The table below gives the band gap, volume per atom and density of 11 crystals of space group P6_3/mmc, which I calculated with MS-PBEl in VASP. The mean atomic mass column comes from the formula alone, not from the calculations.

| crystal | mean atomic mass (u) | band gap (eV) | volume per atom (Å³) | density (g/cm³) |
|---|---|---|---|---|
| CsYO2 | 63 | 1.50 | 21.2 | 4.98 |
| Ti2GeC | 45 | 0.00 | 13.3 | 5.62 |
| Ti2AlC | 34 | 0.00 | 14.0 | 3.99 |
| LiYO2 | 32 | 3.82 | 15.2 | 3.49 |
| AlAgO2 | 42 | 1.58 | 11.2 | 6.18 |
| TiN | 31 | 0.00 | 11.3 | 4.55 |
| YAgO2 | 57 | 2.68 | 16.8 | 5.66 |
| NbS | 62 | 0.00 | 18.8 | 5.52 |
| Ge | 73 | 0.00 | 23.2 | 5.20 |
| YAuO2 | 79 | 2.80 | 16.8 | 7.87 |
| YCuO2 | 46 | 2.81 | 15.7 | 4.89 |

I see a general tendency for mean atomic mass and volume per atom to increase together. Ti2GeC goes against this. Its mean atomic mass is higher than that of LiYO2 (45 u against 32 u), yet its volume per atom is smaller (13.3 Å³ against 15.2 Å³). The volume per atom ranges from 11.2 Å³ for AlAgO2 to 23.2 Å³ for Ge.